This table holds calculated values of the minimum optical phonon frequency, mean nearest-neighbour distance and maximum zone-centre phonon frequency without LO shift for 17 crystals of space group Immm. The calculations were done in MACE 0.3.16 at the MACE-MPA-0 level.

```
crystal	min. optical phonon at Γ (cm⁻¹)	mean nearest-neighbour distance (Å)	max. phonon at Γ, no LO shift (cm⁻¹)
HfGe3O8	83.2	1.924	822
La3Sn2N3O4	-173.8	2.216	763
Ti2MoSnO8	-126.1	2.000	716
Hf2GeO6	-221.4	2.108	641
Zr2TiO6	-141.8	2.147	632
K2TiO3	-495.2	2.198	576
Mg3Cu2O5	55.6	2.112	472
FePb2O3	-150.4	2.204	436
NiRu2Si6	84.9	2.359	413
ZrRu2N3	-171.1	2.131	342
Ni2Cu3	98.6	2.514	237
TaNbCoRu5	-25.7	2.737	214
NiRh2	130.6	2.621	189
Zr2TiSe6	37.9	2.725	186
Rh2Ru	132.0	2.679	179
PtRh2	116.4	2.729	174
Ge2PbSe3	-90.5	2.842	158
```

There is a general tendency for the maximum zone-centre phonon frequency without LO shift to be lower in crystals whose mean nearest-neighbour distance is larger. Compare La3Sn2N3O4 with Mg3Cu2O5. Although the mean nearest-neighbour distance of La3Sn2N3O4 (2.216 Å) is larger than that of Mg3Cu2O5 (2.112 Å), the maximum zone-centre phonon frequency without LO shift of La3Sn2N3O4 (763 cm⁻¹) is higher than that of Mg3Cu2O5 (472 cm⁻¹). Although Hf2GeO6 and ZrRu2N3 share nearly the same mean nearest-neighbour distance, 2.108 Å and 2.131 Å, they differ clearly in maximum zone-centre phonon frequency without LO shift, which is 641 cm⁻¹ for Hf2GeO6 and 342 cm⁻¹ for ZrRu2N3. The negative values in the phonon table should not be read literally. They represent imaginary frequencies, which signal that this form of the structure is not stable.